## Computed density, Debye temperature and longitudinal speed of sound for crystals that contain hafnium

The table lists the density, Debye temperature and longitudinal speed of sound of 15 crystals that contain hafnium, which we calculate with PET-OMAD-S in UPET.

```
crystal               density (g/cm³)  elastic Debye temperature (K)  longitudinal speed of sound (km/s)
Zr3Hf3Al6C10 (P-3m1)              6.9                          664.5                                 7.5
Hf2Si (I4/mcm)                   11.7                          322.8                                 4.4
HfTa2SiC4 (P3m1)                  9.5                          360.4                                 5.4
HfMoC (P3m1)                     11.5                          359.3                                 5.2
Hf4CN3 (C2/m)                    13.8                          505.2                                 5.9
Hf3Si3N8 (R-3m)                   8.1                          635.6                                 7.4
HfWN2 (C2/m)                     15.0                          510.6                                 5.9
ZrHf2TiN4 (Cm)                   10.4                          551.2                                 6.4
Hf3MoN4 (P-6m2)                  13.1                          472.9                                 5.8
Zr3HfCN3 (Pm-3m)                  8.8                          589.0                                 7.0
ZrHf2N4 (R3m)                     9.2                          512.9                                 6.4
Hf5GeN8 (F-43m)                  10.2                          445.7                                 5.9
Zr2HfCN2 (P3m1)                   9.3                          576.3                                 6.8
HfWSi2 (P4/mmm)                  11.1                          219.4                                 4.4
HfTiNb2C2N2 (P3m1)                9.0                          576.0                                 7.0
```

The data show a broad trend in which the longitudinal speed of sound is higher where the Debye temperature is higher. The tendency does not hold for Hf3MoN4 and Hf5GeN8. With a Debye temperature of 472.9 K, Hf3MoN4 exceeds Hf5GeN8 (445.7 K) in this respect, but its longitudinal speed of sound of 5.8 km/s is lower than that of Hf5GeN8, which is 5.9 km/s. Some of these crystals exist only on paper, and calculations of this kind do not tell whether the others can be made.